For 13 crystals that contain germanium, the static permittivity, refractive index and Debye temperature were calculated with PBE in the unnamed code and are given below.

```
crystal     structure  static relative permittivity  long-wavelength refractive index  elastic Debye temperature (K)
GeSn3F8            C2                         17.40                               1.8                            151
LuNbSiGeO8      I-4m2                         17.49                               2.2                            564
Si4GeSnN8          Pm                          9.75                               2.2                            654
HfSi4GeN8          Pm                          9.58                               2.2                            527
Si3Ge2SnN8         Pm                         10.25                               2.2                            608
K2Li2GeSe4       Fddd                         14.05                               2.3                            192
Si4GePbN8          Pm                         11.86                               2.4                            554
Zn4SiGe3N8         P1                         10.44                               2.4                            552
SiGe5N8           I-4                         11.69                               2.4                            662
Hf3Ge3N8          P-6                         10.81                               2.4                            323
Si3Ge3N8         R-3m                         15.42                               2.5                            963
Hf5GeN8            Pm                         14.87                               2.6                            314
Ge2Se3S            C2                          9.93                               2.6                            179
```

No systematic dependence of the static permittivity on the Debye temperature is apparent. The Debye temperature ranges from 151 K for GeSn3F8 to 963 K for Si3Ge3N8.